The table lists the surface energy and mean nearest-neighbour distance of 11 films with (110) faces, calculated with MACE-MPA-0 in MACE.

| crystal | crystal structure | film | surface energy (J/m²) | mean nearest-neighbour distance (Å) |
|---|---|---|---|---|
| Fe2NiPt(110) | Pmmm | 8.5 Å | 1.82 | 2.5253 |
| CuInS2(110) | I-42d | 5.8 Å | 0.41 | 2.3114 |
| InN(110) | zinc blende | 10.7 Å | 1.28 | 2.1487 |
| TaC(110) | rock salt | 7.9 Å | 2.69 | 2.1576 |
| VIr(110) | P4/mmm | 7.7 Å | 2.88 | 2.6362 |
| ScVSi4(110) | F222 | 4.2 Å | 1.33 | 2.4389 |
| BN(110) | zinc blende | 11.5 Å | 2.87 | 1.5382 |
| BaFe2S3(110) | Cmcm | 6.8 Å | 0.31 | 2.3214 |
| BaS(110) | rock salt | 11.2 Å | 0.67 | 3.1288 |
| InAs(110) | zinc blende | 10.7 Å | 0.48 | 2.6535 |
| ZrO2(110) | I4_1/amd | 7.1 Å | 1.45 | 2.0254 |

The mean nearest-neighbour distance and the surface energy vary here without a clear connection. The mean nearest-neighbour distance ranges from 1.5382 Å for BN(110) to 3.1288 Å for BaS(110). With almost equal mean nearest-neighbour distance, 2.1487 Å for InN(110) and 2.1576 Å for TaC(110), the two differ clearly in surface energy: 1.28 J/m² against 2.69 J/m².